Computed effective electron mass and minimum direct gap for crystals of two elements

What follows are the calculated effective electron mass and minimum direct gap of 6 crystals of two elements. The method was PBE, and the program was GPAW. A separate method, r2SCAN+D3(BJ), was used to relax the structures first.

\begin{tabular}{lrr}
\hline
crystal & electron mass (mₑ) & minimum direct gap (eV) \\
\hline
WS2 (R3m) & 0.576 & 1.84 \\
HfS2 (P6\_3mc) & 0.590 & 1.85 \\
ZrS2 (P6\_3mc) & 0.660 & 1.38 \\
HfS2 (CdI2 type) & 0.589 & 1.86 \\
TiBr4 (C2/c) & 3.502 & 1.75 \\
SnS2 (P6\_3mc) & 0.389 & 1.61 \\
\hline
\end{tabular}

For this set of crystals, the effective electron mass does not track the minimum direct gap.